# Density and formation energy for crystals that contain oxygen

This table gives the density and formation energy of 10 crystals that contain oxygen. Every value was computed with optB88-vdW using SIESTA.

```
crystal      structure  density (g/cm³)  formation energy (eV/atom)
LaScO3            R-3c             5.73                       −3.90
La2ScAlO6          R-3             6.03                       −3.78
ZrTi3O8           C2/m             4.48                       −3.50
LiScO2        P4_12_12             2.64                       −3.20
Sr2NbSnO6         I4/m             5.63                       −2.86
MgGeO3            C2/c             3.92                       −2.36
MgZn5O6           P31m             5.09                       −2.04
RuO2            rutile             6.89                       −1.37
LiInO             Pma2             4.63                       −1.36
PbO        zinc blende             8.05                       −1.08
```

No clear relation between formation energy and density appears in this table. PbO has the highest density in the table, at 8.05 g/cm³, and LiScO2 the lowest, at 2.64 g/cm³. RuO2 and LiInO have nearly the same formation energy (−1.37 eV/atom and −1.36 eV/atom) but clearly different density: 6.89 g/cm³ against 4.63 g/cm³.